The surface energy and work function below were calculated for 11 films that contain nitrogen with PBE, using VASP.

| crystal | crystal structure | film | surface energy (J/m²) | work function (eV) |
|---|---|---|---|---|
| Zr2HfN3(100) | C2/m | 20.6 Å | 1.41 | 2.280 |
| BaLi4N2(110) | I4_1/amd | 6.8 Å | 1.12 | 2.719 |
| HfTi4N5(001) | I4/m | 6.5 Å | 1.26 | 2.771 |
| TiN(001) | rock salt | 8.5 Å | 1.30 | 2.792 |
| YN(110) | rock salt | 5.2 Å | 2.50 | 2.795 |
| HfTiCN(11-20) | R3m | 7.9 Å | 3.03 | 3.295 |
| ZrN(10-10) | NiAs type | 11.1 Å | 2.04 | 3.418 |
| ZrHfCN(100) | Pmn2_1 | 9.7 Å | 2.69 | 3.542 |
| TaVN(100) | P4/nmm | 7.7 Å | 2.97 | 3.840 |
| Sc3GaIn2N6(100) | C2/m | 4.8 Å | 1.83 | 3.957 |
| V2CN(110) | P4/mmm | 8.3 Å | 1.09 | 3.974 |

- The surface energy says little about the work function in this set of crystals.
- V2CN(110) has the largest work function in the table, 3.974 eV, and Zr2HfN3(100) the smallest work function, 2.280 eV.
- Crystals that contain carbon (3 in the table) average 3.604 eV in work function, the rest 3.071 eV.